## Elastic constant C11, minimum optical phonon frequency, lattice parameter a and bulk modulus across crystals of space group F-43m that contain iridium

Here we collect 12 crystals of space group F-43m that contain iridium. For each, the elastic constant C11, minimum optical phonon frequency, lattice parameter a and bulk modulus were calculated with PET-OMat-S, using UPET.

| crystal | C11 (GPa) | min. optical phonon at Γ (cm⁻¹) | a (Å) | bulk modulus (GPa) |
|---|---|---|---|---|
| AlCoAgIr | 170.4 | 128.6 | 6.11 | 165 |
| AlCoCuIr | 219.3 | 153.7 | 5.87 | 188 |
| ZrTiIrMo | 318.6 | 157.4 | 6.43 | 191 |
| SmScIr4 | 276.9 | 32.1 | 7.53 | 198 |
| GdScIr4 | 275.8 | 14.1 | 7.51 | 200 |
| AlCoNiIr | 213.6 | 159.6 | 5.85 | 200 |
| YScIr4 | 289.9 | 30.2 | 7.49 | 202 |
| ZrInIr4 | 285.6 | -91.5 | 7.44 | 221 |
| ZrHgIr4 | 284.4 | -72.5 | 7.44 | 223 |
| TiVIrMo | 413.2 | 182.1 | 6.16 | 224 |
| TiTaIrMo | 400.9 | 153.6 | 6.34 | 225 |
| TiIrWMo | 379.7 | 127.5 | 6.28 | 244 |

Crystals with a higher bulk modulus mostly have a higher elastic constant C11 as well, although this is a tendency rather than a strict rule. Compare ZrHgIr4 with ZrTiIrMo. Although the bulk modulus of ZrHgIr4 (223 GPa) is higher than that of ZrTiIrMo (191 GPa), the elastic constant C11 of ZrHgIr4 (284.4 GPa) is lower than that of ZrTiIrMo (318.6 GPa). For the bulk modulus, the two extremes are TiIrWMo, at 244 GPa, and AlCoAgIr, at 165 GPa. The bulk modulus of AlCoCuIr (188 GPa) is close to that of ZrTiIrMo (191 GPa). Their elastic constant C11, however, is quite different, 219.3 GPa for AlCoCuIr and 318.6 GPa for ZrTiIrMo.

When reading the phonon table, keep in mind that a negative frequency is the usual way of writing an imaginary one. An imaginary frequency indicates that the structure, in this form, is not stable. It is worth remembering that not all crystals considered here are known to be makeable. Calculations of this kind cannot settle that, and some exist only on paper.